For 10 crystals that contain palladium, the minimum optical phonon frequency, volume per atom and maximum zone-centre phonon frequency without LO shift were calculated with the unnamed plane-wave code at the r2SCAN level and are given in the table.

```
crystal      structure  min. optical phonon at Γ (cm⁻¹)  volume per atom (Å³)  max. phonon at Γ, no LO shift (cm⁻¹)
LaPdSn    half-Heusler                               86                26.930                                 132.5
ThPdSn    half-Heusler                              126                25.961                                 137.2
PdTe         NiAs type                               74                21.752                                 165.7
LaPd3       Cu3Au type                               94                18.536                                 150.2
ThPd2Si2        I4/mmm                               88                17.839                                 410.8
InAuPd2         P4/mmm                               95                16.622                                 178.2
PdPtGe           I-4m2                              122                16.495                                 222.7
Pd5Sn              R32                               69                15.633                                 201.8
ThPd2H2         P6/mmm                               59                13.567                                1286.3
PdO           P4_2/mmc                              156                12.506                                 606.4
```

Of all crystals in the table, LaPdSn has the largest volume per atom, at 26.930 Å³. PdO has the smallest, at 12.506 Å³. There is a tendency for the maximum zone-centre phonon frequency without LO shift to be lower in crystals whose volume per atom is larger.

ThPd2Si2 has a larger volume per atom than Pd5Sn (17.839 Å³ against 15.633 Å³), but its maximum zone-centre phonon frequency without LO shift is higher (410.8 cm⁻¹ against 201.8 cm⁻¹). For the 3 crystals that contain tin, the mean volume per atom is 22.841 Å³. The rest have a mean of 16.760 Å³.